# Calculated mean nearest-neighbour distance and work function of films that contain titanium

Using VASP at the PBEsol level, the mean nearest-neighbour distance and work function were worked out for 8 films that contain titanium, as the table shows.

\begin{tabular}{lrrrr}
\hline
crystal & crystal structure & film & mean nearest-neighbour distance (Å) & work function (eV) \\
\hline
TiN(110) & rock salt & 7.4 Å & 2.011 & 3.125 \\
ZrTi5N6(100) & C2/m & 19.2 Å & 2.083 & 3.049 \\
TiAl2CoNi2(010) & Amm2 & 8.3 Å & 2.419 & 4.657 \\
TiMoP2(010) & Imm2 & 6.6 Å & 2.435 & 4.463 \\
ZrTiSi4(010) & Amm2 & 7.2 Å & 2.491 & 4.398 \\
TiSiGe(110) & C2/c & 7.6 Å & 2.538 & 3.452 \\
TiAl3Cu(11-20) & P3m1 & 8.3 Å & 2.556 & 4.163 \\
HfTi2Si3(100) & – & 11 Å, Hf at the surface & 2.648 & 3.630 \\
\hline
\end{tabular}

In this table, the work function and the mean nearest-neighbour distance showed no clear relation to each other. Among these crystals, HfTi2Si3(100) had the largest mean nearest-neighbour distance, at 2.648 Å, and TiN(110) the smallest, at 2.011 Å.